Table of elastic constant C33, Poisson's ratio and minimum optical phonon frequency for crystals of three elements

Calculated values, MACE-MPA-0+D3(BJ) in MACE 0.3.16: elastic constant C33, Poisson's ratio and minimum optical phonon frequency for 12 crystals of three elements, one row per crystal.

| crystal | structure | C33 (GPa) | Poisson's ratio | min. optical phonon at Γ (cm⁻¹) |
|---|---|---|---|---|
| PaYO4 | I4_1/amd | 423.00 | 0.3352 | 134 |
| YAlS3 | R32 | 131.69 | 0.3323 | 98 |
| Al5As3P2 | R3m | 166.70 | 0.3232 | 56 |
| ZnPb3O4 | P4mm | 25.42 | 0.3024 | 24 |
| BiSbSe3 | R3m | 39.03 | 0.3023 | 49 |
| Zr5SeS9 | P3m1 | 48.65 | 0.2786 | 13 |
| ScAlO3 | P6_3/mmc | 284.05 | 0.2760 | 134 |
| ScAl3O6 | R3 | 330.13 | 0.2675 | 231 |
| WMoTe4 | P-6m2 | 54.79 | 0.2517 | 20 |
| ZrSeS | P3m1 | 39.20 | 0.2366 | 130 |
| YSiTe3 | P-31m | 24.67 | 0.2182 | 22 |
| Zr2Hf3Se10 | P-3m1 | 39.16 | 0.1812 | 13 |

I split the table: the 4 crystals that contain oxygen average 131 cm⁻¹ in minimum optical phonon frequency, the remaining ones 50 cm⁻¹. The minimum optical phonon frequency and the elastic constant C33 tend to rise together in this table, although a few rows break the pattern. ZnPb3O4 and Zr5SeS9 do not fit the trend: minimum optical phonon frequency 24 cm⁻¹ against 13 cm⁻¹, yet elastic constant C33 25.42 GPa against 48.65 GPa, so the elastic constant C33 of ZnPb3O4 is lower.